The table lists the Debye temperature and volume per atom of 19 crystals that contain rubidium, all calculated with MACE-MPA-0 in MACE.

| crystal | structure | elastic Debye temperature (K) | volume per atom (Å³) |
|---|---|---|---|
| CsRbPb2Br6 | Pmn2_1 | 103.28 | 39.615 |
| Cs3Rb3Br2O2 | Fmmm | 166.88 | 37.076 |
| RbAu3Se2 | P-3m1 | 74.46 | 31.665 |
| CsRb5Br2O2 | I4/mmm | 177.41 | 35.234 |
| RbK3SeS4 | R3m | 175.64 | 32.986 |
| RbYHf2O6 | P4/mmm | 465.29 | 13.857 |
| CsRbICl | P4mm | 101.06 | 49.476 |
| Rb2KAuO | P4/mmm | 156.87 | 32.565 |
| Rb2Pd3Te4 | Fddd | 106.18 | 31.964 |
| Rb2SnBr6 | Fm-3m | 113.88 | 37.444 |
| Rb2TaNbO6 | P4/mmm | 571.31 | 13.655 |
| RbCd3HgAs3 | Pmm2 | 126.70 | 28.265 |
| RbHf2GaO6 | P4/mmm | 449.08 | 14.840 |
| RbLi6BiO6 | R-3m | 503.76 | 11.477 |
| Rb4ZnAsP | R3m | 130.43 | 40.454 |
| RbPt2S3 | R-3m | 162.81 | 25.314 |
| RbNbO3 | cubic perovskite | 607.36 | 13.802 |
| RbOs2S6 | Fd-3m | 257.23 | 23.521 |
| RbCaYTe3 | Cmcm | 129.97 | 39.590 |

In most pairs of crystals, the one with the larger volume per atom has the lower Debye temperature. Rb4ZnAsP and RbAu3Se2 go against this tendency. Rb4ZnAsP has the larger volume per atom (40.454 Å³ against 31.665 Å³), yet its Debye temperature, 130.43 K, is higher than that of RbAu3Se2, 74.46 K. Another exception appears for Cs3Rb3Br2O2 and RbCd3HgAs3. The volume per atom of Cs3Rb3Br2O2 is larger (37.076 Å³ against 28.265 Å³), while its Debye temperature of 166.88 K is higher than the 126.70 K of RbCd3HgAs3. The 8 crystals that contain oxygen have a mean Debye temperature of 387.25 K, the others one of 134.69 K. No crystal in the table exceeds the Debye temperature of RbNbO3, and none falls below that of RbAu3Se2.